Calculated minimum direct gap and effective hole mass for crystals that contain zirconium

The table covers 9 crystals that contain zirconium. Its columns give the minimum direct gap and effective hole mass, computed with TASK in GPAW. Before these calculations, each crystal structure had been relaxed with PBEsol. One column is different: the mean atomic mass is taken from the formula, not from the calculations.

| crystal | structure | mean atomic mass (u) | minimum direct gap (eV) | hole mass (mₑ) |
|---|---|---|---|---|
| ZrGeO4 | Cmmm | 37.98 | 2.64 | 1.90 |
| Ca3ZrTi2O9 | P-3m1 | 30.08 | 3.42 | 1.63 |
| ZrCoBi | half-Heusler | 119.71 | 2.10 | 1.14 |
| ZrCoP | half-Heusler | 60.38 | 2.47 | 1.12 |
| ZrCoSb | half-Heusler | 90.64 | 2.19 | 1.10 |
| ZrCoAs | half-Heusler | 75.03 | 2.39 | 1.00 |
| ZrHfSn2O6 | R3m | 60.31 | 4.05 | 0.88 |
| ZrHfPb2O6 | P4mm | 78.01 | 3.84 | 0.65 |
| ZrHf2TiSe8 | I-42m | 93.99 | 0.93 | 0.47 |

The largest minimum direct gap belongs to ZrHfSn2O6, with 4.05 eV. The smallest minimum direct gap belongs to ZrHf2TiSe8, with 0.93 eV. Here mean atomic mass and minimum direct gap mostly move in opposite directions. A higher mean atomic mass usually comes with a smaller minimum direct gap.

Compare ZrHfSn2O6 and Ca3ZrTi2O9. ZrHfSn2O6 has the higher mean atomic mass, 60.31 u against 30.08 u. But its minimum direct gap, 4.05 eV, is larger than the 3.42 eV of Ca3ZrTi2O9. Compare ZrCoP and ZrHfSn2O6. The mean atomic mass is nearly equal, 60.38 u against 60.31 u, but the minimum direct gap is not: 2.47 eV for ZrCoP, 4.05 eV for ZrHfSn2O6.